The following 14 crystals of three elements were calculated with PET-OMat-S in UPET, and the table gives their Poisson's ratio and volume per atom.

```
crystal   structure  Poisson's ratio  volume per atom (Å³)
Al4TeS3       Pm-3m           0.3234                  19.8
Hf2NiRu      P4/mmm           0.3443                  16.6
TiSnSe4        Imma           0.2610                  25.7
Si2SnC3      P6_3mc           0.2005                  12.4
NiAu5Sn6        R-3           0.4012                  22.7
Li2PdH4      I4/mmm           0.2776                   9.3
BeSO4           I-4           0.0917                  12.3
CrAlB3           Cm           0.2261                   9.1
CoNi2Sn6     I4/mmm           0.3367                  20.3
VBC           P-6m2           0.3475                   7.7
Ge4Sn3S7       C2/m           0.2213                  22.3
Ti4Fe3Co      Im-3m           0.3070                  13.0
Nb4AlN5        C2/m           0.2944                  10.5
Ni2PtSi        Pmm2           0.4190                  12.2
```

In this table the Poisson's ratio is highest for Ni2PtSi and lowest for BeSO4, with values of 0.4190 and 0.0917. No clear dependence of the volume per atom on the Poisson's ratio can be read from the table.

A similar Poisson's ratio does not imply a similar volume per atom: Hf2NiRu and VBC have Poisson's ratios of 0.3443 and 0.3475, but volumes per atom of 16.6 Å³ and 7.7 Å³. For the 4 crystals in the table that contain nickel, the Poisson's ratio averages 0.3753. The remaining crystals average 0.2550.